# Computed Fermi velocity and density of states near the Fermi level of crystals of three elements

For 11 crystals of three elements, the Fermi velocity and density of states near the Fermi level given here were computed at the PW91 level using GPAW. All calculations start from structures relaxed with PBEsol. The mean atomic mass requires no calculation beyond the chemical formula of each crystal.

| crystal | mean Fermi velocity (×10⁵ m/s) | mean atomic mass (u) | DOS within 0.2 eV of the Fermi level (states/eV per atom) |
|---|---|---|---|
| NbSiC2 (R3m) | 3.36 | 36.25 | 0.47 |
| HfMoN2 (P-6m2) | 4.51 | 75.61 | 0.44 |
| BSbN2 (P3m1) | 4.41 | 40.15 | 0.23 |
| MnFeNi (P3m1) | 2.83 | 56.49 | 1.26 |
| LiTiO2 (R-3m) | 2.88 | 21.70 | 0.53 |
| In2SbCl (R-3m) | 5.09 | 96.71 | 0.48 |
| Li2MgTl (Heusler) | 10.93 | 60.64 | 0.29 |
| MgCuBi (half-Heusler) | 7.68 | 98.94 | 0.19 |
| MgZn2Pd (Heusler) | 11.80 | 65.37 | 0.28 |
| NbWC2 (Pmm2) | 3.68 | 75.19 | 0.61 |
| MnCo2Si (Heusler) | 5.16 | 50.22 | 0.30 |

The Fermi velocities and densities of states near the Fermi level broadly run against each other: where the Fermi velocity is higher, the density of states near the Fermi level is mostly lower. The trend does not hold for MnCo2Si and BSbN2. Although the Fermi velocity of MnCo2Si is higher (5.16 ×10⁵ m/s compared with 4.41 ×10⁵ m/s), its density of states near the Fermi level of 0.30 states/eV per atom is higher than the 0.23 states/eV per atom of BSbN2. Another exception concerns MgZn2Pd and MgCuBi. Although the Fermi velocity of MgZn2Pd (11.80 ×10⁵ m/s) is higher than that of MgCuBi (7.68 ×10⁵ m/s), the density of states near the Fermi level of MgZn2Pd (0.28 states/eV per atom) is higher than that of MgCuBi (0.19 states/eV per atom). A mean Fermi velocity of 10.14 ×10⁵ m/s is found for the 3 crystals that contain magnesium, against 3.99 ×10⁵ m/s for all other entries.